## Films that contain platinum: work function, surface energy and density of states near the Fermi level

Below are 8 films that contain platinum, each with its work function, surface energy and density of states near the Fermi level as calculated with PBE in CP2K.

```
crystal	crystal structure	film	work function (eV)	surface energy (J/m²)	DOS within 0.2 eV of the Fermi level (states/eV per atom)
Pt4Ru(110)	I4/mmm	5.9 Å	5.5	2.15	1.56
PtSi(100)	Pnma	5.7 Å	5.1	1.50	0.56
PdPtSi(110)	half-Heusler	8.1 Å	5.0	1.29	0.47
Pd3Pt2(001)	Immm	13.9 Å	4.9	1.64	2.06
PtBi2(001)	Pa-3	3.4 Å	4.8	0.63	0.50
NiPtSiGe(010)	P2_1/m	3.6 Å	4.6	1.03	0.36
CuPtSn2(010)	Pnnm	3.6 Å	4.4	0.76	0.44
Y2ZnPt(110)	P4/mmm	7.5 Å	3.4	1.08	0.75
```

Crystals with a higher surface energy mostly have a larger work function too. PtBi2(001) and Y2ZnPt(110) are one counterexample. The surface energy of Y2ZnPt(110) (1.08 J/m²) is higher than that of PtBi2(001) (0.63 J/m²), but the work function of Y2ZnPt(110) (3.4 eV) is smaller than that of PtBi2(001) (4.8 eV).